# Formation energy, static permittivity and electronic permittivity across crystals of space group R-3

For 18 crystals of space group R-3 we now have formation energy, static permittivity and electronic permittivity, calculated at the PBEsol level in VASP. They are all in the table.

\begin{tabular}{lrrr}
\hline
crystal & formation energy (eV/atom) & static relative permittivity & electronic relative permittivity \\
\hline
LaMg2SbO6 & -2.507 & 15.5 & 3.8 \\
LaZn2SbO6 & -2.049 & 18.0 & 4.1 \\
Ba2TaBiO6 & -2.626 & 82.0 & 5.7 \\
Mg6WTeO12 & -2.429 & 15.0 & 3.7 \\
VTlO3 & -1.468 & 7.9 & 4.2 \\
NaPF6 & -2.784 & 3.6 & 1.8 \\
Ga2O3 & -1.894 & 14.5 & 4.2 \\
LiBiO3 & -1.279 & 14.0 & 5.1 \\
ZnSiO3 & -2.280 & 12.8 & 3.8 \\
VInO3 & -1.763 & 5.8 & 3.5 \\
CsAsF6 & -2.483 & 5.1 & 2.1 \\
La2ZrPbO6 & -2.975 & 41.3 & 5.3 \\
NaAsF6 & -2.359 & 3.8 & 1.9 \\
MgTiAl2O6 & -3.009 & 29.0 & 4.3 \\
KSbO3 & -1.729 & 7.5 & 3.2 \\
Na2MgC2O6 & -1.964 & 7.1 & 2.5 \\
SiSn3O8 & -1.875 & 26.9 & 5.3 \\
NaBiF6 & -2.167 & 4.3 & 2.1 \\
\hline
\end{tabular}

- Of all crystals in the table, Ba2TaBiO6 has the highest static permittivity (82.0) and NaPF6 the lowest static permittivity (3.6).
- On the whole, crystals with a higher electronic permittivity also have a higher static permittivity, though not every pair follows this.
- Compare VTlO3 with Mg6WTeO12: electronic permittivity is 4.2 and 3.7, static permittivity is 7.9 and 15.0. So VTlO3 has the higher electronic permittivity but the lower static permittivity.
- On average, the static permittivity is 33.4 for the 3 crystals that contain bismuth and 14.3 for the others.

Whether all of these crystals can be made is not something these calculations tell us, and some of them exist only on paper.